**Calculated c-axis lattice thermal conductivity at 300 K, density and mean nearest-neighbour distance of crystals of space group R-3m**

The table below lists the c-axis lattice thermal conductivity at 300 K, density and mean nearest-neighbour distance of 10 crystals of space group R-3m, calculated with PET-OMat-S+D3(BJ) in UPET.

\begin{tabular}{lrrr}
\hline
crystal & c-axis lattice thermal conductivity at 300 K (W/(m K)) & density (g/cm³) & mean nearest-neighbour distance (Å) \\
\hline
CdCl2 & 0.94 & 4.0 & 2.656 \\
Sr2AsI & 1.53 & 4.5 & 3.173 \\
Mg2PI & 1.73 & 3.8 & 2.714 \\
Sr2PI & 1.81 & 4.1 & 3.120 \\
Sr2IN & 2.47 & 5.0 & 2.841 \\
InAlN2 & 7.18 & 6.8 & 2.155 \\
GaCuO2 & 34.20 & 6.2 & 1.894 \\
AlCuO2 & 67.16 & 5.1 & 1.879 \\
B6As & 103.77 & 3.6 & 1.773 \\
B6O & 207.21 & 2.6 & 1.572 \\
\hline
\end{tabular}

As a rule, the c-axis lattice thermal conductivity at 300 K tends to be lower where the mean nearest-neighbour distance is larger. An example that does not fit is Sr2PI, whose mean nearest-neighbour distance (3.120 Å) is larger than that of CdCl2 (2.656 Å), although its c-axis lattice thermal conductivity at 300 K (1.81 W/(m K)) is higher than that of CdCl2 (0.94 W/(m K)). The c-axis lattice thermal conductivity at 300 K ranges from 0.94 W/(m K) for CdCl2 to 207.21 W/(m K) for B6O.